Mean nearest-neighbour distance and density for a set of crystals that contain hafnium

Listed: mean nearest-neighbour distance and density of 19 crystals that contain hafnium, computed with SevenNet-0 in SevenNet. No calculation was needed for the mean atomic mass, which follows directly from the formula.

| crystal | structure | mean atomic mass (u) | mean nearest-neighbour distance (Å) | density (g/cm³) |
|---|---|---|---|---|
| HfTiSi2O8 | Cmmm | 34.21 | 1.8386 | 5.793 |
| HfSi4C5 | I-4 | 35.09 | 1.9189 | 5.103 |
| HfGe3O8 | P-42m | 43.70 | 1.8518 | 6.980 |
| HfSiO4 | C2/m | 45.10 | 1.7578 | 6.109 |
| Zr2HfSnO8 | P-42m | 50.64 | 2.0646 | 7.257 |
| HfGeO4 | P6_3mc | 52.52 | 1.7792 | 3.404 |
| Sr4HfO6 | R-3c | 56.81 | 2.2847 | 5.840 |
| HfSnO4 | R-3m | 60.20 | 2.1940 | 8.913 |
| HfTiCO | R3m | 63.59 | 2.1901 | 9.396 |
| HfNbIr2O8 | C2/m | 65.32 | 2.0344 | 9.155 |
| Hf2TiNbN4 | Cmmm | 69.22 | 2.1990 | 10.324 |
| HfTiPb2O6 | Fm-3m | 73.68 | 2.1702 | 9.127 |
| SrHf2PbO6 | P4mm | 74.78 | 2.1804 | 8.638 |
| MgHfZnSe4 | C2/m | 83.44 | 2.5308 | 5.720 |
| Hf3CoRu2B3 | Amm2 | 92.11 | 2.3770 | 12.056 |
| Zr2HfSe6 | P-3m1 | 92.75 | 2.8345 | 6.505 |
| HfGeSe4 | I4_1/a | 94.50 | 2.5492 | 6.772 |
| Hf2SiC | Imm2 | 99.27 | 2.2429 | 11.233 |
| HfCrW2N2 | P4mm | 104.36 | 2.1156 | 14.757 |

The largest mean nearest-neighbour distance is found for Zr2HfSe6 (2.8345 Å), the smallest for HfSiO4 (1.7578 Å). Where the mean nearest-neighbour distance is larger, the mean atomic mass is usually higher as well. Against this trend, the mean atomic mass of Sr4HfO6 (56.81 u) is lower than that of HfCrW2N2 (104.36 u), even though the mean nearest-neighbour distance of Sr4HfO6 (2.2847 Å) is larger than that of HfCrW2N2 (2.1156 Å).